Each row is one of 7 silicon vacancies, with its maximum atomic spin moment and gap between filled and empty levels as calculated with SCAN in VASP 6.6.1. Just so it's clear where the structures come from, they had been relaxed with PBE beforehand, not with the method used for these values.

| crystal | crystal structure | defect | max. spin moment of an atom (μB) | gap between filled and empty levels (eV) |
|---|---|---|---|---|
| SiO2 | P4_12_12 | Si vacancy, cell of 23 atoms | 0.817 | 0.8 |
| SnSiO4 | C222_1 | Si vacancy, cell of 23 atoms | 0.935 | 1.6 |
| SiC | wurtzite | Si vacancy, cell of 35 atoms | 0.365 | 0.0 |
| Si3N4 | I-43d | Si vacancy, cell of 27 atoms | 0.519 | 0.5 |
| Si5GeN8 | I-4 | Si vacancy (site 1 of 2), cell of 27 atoms | 0.551 | 0.5 |
| Si2GeN4 | Cc | Si vacancy (site 1 of 2), cell of 27 atoms | 0.541 | 0.5 |
| Si3Ge3N8 | R3 | Si vacancy, cell of 27 atoms | 0.565 | 0.6 |

Of all the crystals here, the Si vacancy in SnSiO4 gives the largest gap between filled and empty levels, 1.6 eV, and the Si vacancy in SiC the smallest gap between filled and empty levels, 0.0 eV. On the whole, gap between filled and empty levels and maximum atomic spin moment go up together, in the sense that crystals whose gap between filled and empty levels is larger mostly have a larger maximum atomic spin moment.